## Crystals of space group Pmmm that contain oxygen and their minimum optical phonon frequency, lattice parameter a, transverse speed of sound and bulk modulus

The table lists minimum optical phonon frequency, lattice parameter a, transverse speed of sound and bulk modulus for 11 crystals of space group Pmmm that contain oxygen. All values were calculated with PBEsol in VASP.

\begin{tabular}{lrrrr}
\hline
crystal & min. optical phonon at Γ (cm⁻¹) & a (Å) & transverse speed of sound (km/s) & bulk modulus (GPa) \\
\hline
Si3GeO8 & 192.5 & 2.734 & 6.3 & 278 \\
TiSi3O8 & 139.1 & 2.731 & 6.3 & 268 \\
Si3SnO8 & 133.6 & 2.816 & 5.5 & 260 \\
HfSi2GeO8 & 91.2 & 2.862 & 4.7 & 249 \\
TiSiO4 & -128.4 & 2.797 & 5.7 & 249 \\
Si2GeSnO8 & 111.3 & 2.870 & 5.0 & 244 \\
TiSi2SnO8 & 17.2 & 2.882 & 5.0 & 240 \\
HfSi2SnO8 & -210.1 & 2.951 & 4.2 & 234 \\
SnSiO4 & -191.8 & 2.955 & 4.4 & 228 \\
Ti2SiSnO8 & -209.6 & 2.935 & 4.7 & 227 \\
HfGeSn2O8 & 71.8 & 3.131 & 3.6 & 205 \\
\hline
\end{tabular}

As a rule, the entries with a higher minimum optical phonon frequency are also those with a higher bulk modulus. HfGeSn2O8 and HfSi2SnO8 go against this: HfGeSn2O8 has the higher minimum optical phonon frequency of the two (71.8 cm⁻¹ against −210.1 cm⁻¹), yet its bulk modulus is lower, 205 GPa against 234 GPa. The highest minimum optical phonon frequency in the table belongs to Si3GeO8, at 192.5 cm⁻¹, and the lowest to HfSi2SnO8, at −210.1 cm⁻¹. The table gives the phonon frequencies. Imaginary frequencies are written with a minus sign, and their presence means this form of the structure is not stable.